## Computed lattice parameter a and band gap for crystals with the spinel structure that contain oxygen

The table below lists the lattice parameter a and band gap of 9 crystals with the spinel structure that contain oxygen, as calculated with AM05 in SIESTA.

```
crystal	a (Å)	band gap (eV)
Mg2SnO4	8.66	1.84
NaTi2O4	8.64	0.00
Na2MoO4	9.18	4.28
ZnIn2O4	8.99	1.25
CdAl2O4	8.42	2.75
Li2MoO4	8.48	3.83
ZnAl2O4	8.12	4.06
MgIn2O4	9.04	1.82
LiTi2O4	8.38	0.00
```

Within this set of crystals, the lattice parameter a shows no evident dependence on the band gap. As is usual for AM05, the calculated band gaps tend to be smaller than measured values.